The table lists elastic constant C12, formation energy, Young's modulus and elastic constant C11 for 7 crystals of two elements, calculated with PBE+D3(BJ) in Quantum ESPRESSO 7.5.

| crystal | structure | C12 (GPa) | formation energy (eV/atom) | Young's modulus (GPa) | C11 (GPa) |
|---|---|---|---|---|---|
| InTe | P-6m2 | 18 | -0.27 | 34 | 51 |
| HgS | P3_221 | 9 | -0.24 | 35 | 37 |
| P2Se3 | R-3m | 30 | 0.02 | 81 | 141 |
| SnO2 | CdI2 type | 85 | -1.49 | 89 | 286 |
| ZnO | zinc blende | 126 | -1.42 | 104 | 162 |
| ZnO | wurtzite | 118 | -1.43 | 105 | 192 |
| LuS | rock salt | 23 | -2.08 | 133 | 298 |

On the whole, elastic constant C11 decreases as formation energy increases. Entries with a higher formation energy mostly show a lower elastic constant C11. P2Se3 and InTe deviate from this tendency. P2Se3 has the higher formation energy of the two (0.02 eV/atom against -0.27 eV/atom), yet its elastic constant C11 is higher than that of InTe (141 GPa against 51 GPa). Of the crystals in the table, 3 contain oxygen. Their mean formation energy is -1.45 eV/atom, compared with -0.64 eV/atom for the others.